This table covers 7 point defects in crystals that contain silicon. It shows substitution energy, distance to the site's neighbours and change in volume per atom. Each value is a PBEsol result from VASP.

| crystal | crystal structure | defect | substitution energy (eV) | mean distance to neighbours (Å) | change in volume (%) |
|---|---|---|---|---|---|
| Si3Ge3N8 | R3 | B-doped, cell of 28 atoms | 2.7 | 1.615 | -2.45 |
| Si3Ge | Cmcm | Co-doped, cell of 32 atoms | 1.4 | 2.216 | -1.35 |
| Si7Ge | P-42m | P-doped, −2.25% biaxial strain in the (001) plane, cell of 32 atoms | -0.1 | 2.315 | -0.35 |
| Co2NiSi6 | P-3m1 | Zn-doped, cell of 36 atoms | 2.8 | 2.448 | 1.67 |
| CaSi2 | R-3m | Sn-doped, cell of 24 atoms | 0.5 | 2.554 | 2.90 |
| WSi2 | I4/mmm | Nb-doped, −0.5% biaxial strain in the (001) plane, cell of 27 atoms | -0.4 | 2.618 | 0.55 |
| SrSi2 | P4_332 | Bi-doped, cell of 24 atoms | 0.8 | 2.752 | 4.37 |

At the top of the range is Bi-doped SrSi2, with the largest change in volume per atom: 4.37 %. At the bottom is B-doped Si3Ge3N8, with -2.45 %. In most cases, the change in volume per atom is larger when the distance to the site's neighbours is larger. This is a tendency, not a law. Not every crystal fits. Nb-doped WSi2 has a larger distance to the site's neighbours than Zn-doped Co2NiSi6 (2.618 Å against 2.448 Å), but a smaller change in volume per atom (0.55 % against 1.67 %). Split the table in two. The 3 crystals that contain germanium average -1.38 % in change in volume per atom, the others 2.37 %. The defects are neutral. Their energies are for atoms exchanged with the pure elements.